Below are the bulk modulus, mean nearest-neighbour distance, elastic constant C44 and elastic constant C11 of 14 crystals that contain platinum. All values were calculated with PET-OMAD-S, using UPET.

| crystal | structure | bulk modulus (GPa) | mean nearest-neighbour distance (Å) | C44 (GPa) | C11 (GPa) |
|---|---|---|---|---|---|
| LiPt3 | Cu3Au type | 206.90 | 2.70 | 131.03 | 300 |
| LuPt3 | Cu3Au type | 190.45 | 2.85 | 113.18 | 263 |
| ScPt2 | cubic Laves | 187.29 | 2.77 | 111.76 | 271 |
| YPt3 | Cu3Au type | 177.74 | 2.87 | 93.25 | 257 |
| AgPtRh3 | R3m | 229.37 | 2.68 | 73.66 | 406 |
| Ta6GaPt | Pm-3 | 198.87 | 2.63 | 62.49 | 374 |
| LiZnPtSn | F-43m | 106.16 | 2.72 | 58.86 | 112 |
| LiCd2Pt | Heusler | 94.47 | 2.79 | 55.58 | 101 |
| BaPt2 | cubic Laves | 113.64 | 2.96 | 50.35 | 162 |
| CuPtSn2 | P-3m1 | 103.48 | 2.65 | 47.91 | 138 |
| Pd5Pt3 | R-3m | 231.76 | 2.75 | 41.95 | 322 |
| Li2CdPt | F-43m | 73.96 | 2.73 | 35.48 | 76 |
| PtS | P4_2/mmc | 135.20 | 2.31 | 26.47 | 183 |
| HgPtTeSe | P4/mmm | 102.21 | 2.79 | 12.18 | 134 |

The highest bulk modulus belongs to Pd5Pt3 (231.76 GPa), the lowest bulk modulus to Li2CdPt (73.96 GPa). A higher elastic constant C11 generally goes with a higher bulk modulus. ScPt2 and LuPt3 run against this tendency. ScPt2 has the higher elastic constant C11, 271 GPa against 263 GPa, but its bulk modulus, 187.29 GPa, is lower than the 190.45 GPa of LuPt3.